Calculated minimum direct gap and surface energy for films that contain scandium

The table lists 21 films that contain scandium. For each, it gives the minimum direct gap and surface energy. All values were calculated with PBEsol in GPAW.

```json
[
  {"crystal": "Sc2Sb2Te5Se(010)", "crystal structure": "Cm", "film": "8.0 Å", "minimum direct gap (eV)": 0.323, "surface energy (J/m²)": 0.559},
  {"crystal": "KScO2(11-20)", "crystal structure": "R-3m", "film": "4.8 Å", "minimum direct gap (eV)": 2.260, "surface energy (J/m²)": 1.265},
  {"crystal": "ScInN2(010)", "crystal structure": "Pmmn", "film": "6.9 Å", "minimum direct gap (eV)": 1.814, "surface energy (J/m²)": 1.068},
  {"crystal": "Y2ScInN4(110)", "crystal structure": "P4mm", "film": "9.5 Å", "minimum direct gap (eV)": 1.089, "surface energy (J/m²)": 0.999},
  {"crystal": "Sc2Al3InN6(10-10)", "crystal structure": "P31m", "film": "4.9 Å", "minimum direct gap (eV)": 1.628, "surface energy (J/m²)": 1.719},
  {"crystal": "ScAlN2(001)", "crystal structure": "I4_1/amd", "film": "4.2 Å", "minimum direct gap (eV)": 1.102, "surface energy (J/m²)": 1.500},
  {"crystal": "Y2Sc3N5(010)", "crystal structure": "Immm", "film": "4.7 Å", "minimum direct gap (eV)": 0.423, "surface energy (J/m²)": 1.148},
  {"crystal": "ScInO3(0001)", "crystal structure": "R-3", "film": "14.4 Å", "minimum direct gap (eV)": 2.963, "surface energy (J/m²)": 1.241},
  {"crystal": "YScInN3(010)", "crystal structure": "Imm2", "film": "9.4 Å", "minimum direct gap (eV)": 1.379, "surface energy (J/m²)": 1.031},
  {"crystal": "ScInCu2O4(010)", "crystal structure": "C2/m", "film": "6.5 Å", "minimum direct gap (eV)": 0.960, "surface energy (J/m²)": 0.987},
  {"crystal": "NaSc2AgO4(010)", "crystal structure": "C2/m", "film": "4.8 Å", "minimum direct gap (eV)": 1.601, "surface energy (J/m²)": 1.431},
  {"crystal": "Sc2TiSiO7(010)", "crystal structure": "Cm", "film": "4.3 Å", "minimum direct gap (eV)": 3.276, "surface energy (J/m²)": 1.411},
  {"crystal": "Sc2AlIn3N6(010)", "crystal structure": "C2/m", "film": "14.4 Å", "minimum direct gap (eV)": 0.411, "surface energy (J/m²)": 1.976},
  {"crystal": "YScAlN3(11-20)", "crystal structure": "P3m1", "film": "9.5 Å", "minimum direct gap (eV)": 1.303, "surface energy (J/m²)": 2.119},
  {"crystal": "ScTaO4(001)", "crystal structure": "P2/c", "film": "10.2 Å", "minimum direct gap (eV)": 3.296, "surface energy (J/m²)": 1.453},
  {"crystal": "Sc2GaInO6(10-10)", "crystal structure": "P-3m1", "film": "5.8 Å", "minimum direct gap (eV)": 1.788, "surface energy (J/m²)": 1.088},
  {"crystal": "LiScTe4(001)", "crystal structure": "P2_1/c", "film": "10.4 Å", "minimum direct gap (eV)": 0.562, "surface energy (J/m²)": 0.355},
  {"crystal": "ScAl2InO6(10-10)", "crystal structure": "P-3m1", "film": "8.4 Å", "minimum direct gap (eV)": 2.061, "surface energy (J/m²)": 1.158},
  {"crystal": "Y2ScAlO6(11-20)", "crystal structure": "P-6m2", "film": "7.0 Å", "minimum direct gap (eV)": 3.221, "surface energy (J/m²)": 1.148},
  {"crystal": "CaSc2ZrO6(010)", "crystal structure": "P2_1/c", "film": "7.7 Å", "minimum direct gap (eV)": 3.773, "surface energy (J/m²)": 0.896},
  {"crystal": "LiScS2(11-20)", "crystal structure": "P-6m2", "film": "8.7 Å", "minimum direct gap (eV)": 1.589, "surface energy (J/m²)": 0.445}
]
```

Sort the crystals by surface energy. The minimum direct gap then shows no clear order. Among these crystals, CaSc2ZrO6(010) has the largest minimum direct gap. Sc2Sb2Te5Se(010) has the smallest one. 10 of the crystals contain oxygen. Their mean minimum direct gap is 2.520 eV. For the others it is 1.057 eV. NaSc2AgO4(010) and ScTaO4(001) have nearly the same surface energy: 1.431 J/m² and 1.453 J/m². Their minimum direct gap differs clearly: 1.601 eV and 3.296 eV.